## Table of minimum direct gap, electron affinity and ionisation energy for films that contain nitrogen

The data set covers 6 films that contain nitrogen. For each of them the minimum direct gap, electron affinity and ionisation energy were calculated in Quantum ESPRESSO 7.5 with PBE, and the results are listed in the table. Structural relaxation was done in a separate, earlier step with LDA, and the values here were computed on the resulting structures.

```
crystal	crystal structure	film	minimum direct gap (eV)	electron affinity (eV)	ionisation energy (eV)
B3PN2(100)	Imm2	8.3 Å	1.869	4.3	5.93
ZnGeN2(100)	Pna2_1	13.5 Å	1.115	4.3	5.37
InAlN2(11-20)	P3m1	9.8 Å	1.079	4.1	5.20
ScInN2(110)	P4/mmm	11.3 Å	0.772	3.5	3.69
ScAlN2(11-20)	P-6m2	3.5 Å	1.207	2.4	3.64
LuYN2(110)	P4/mmm	9.5 Å	0.196	2.9	3.10
```

As a rule, though not without exceptions, the crystals whose ionisation energy is higher are also those whose electron affinity is larger. An example that runs the other way is ScAlN2(11-20), whose ionisation energy of 3.64 eV is higher than the 3.10 eV of LuYN2(110), while its electron affinity, 2.4 eV, is smaller than the 2.9 eV found for LuYN2(110).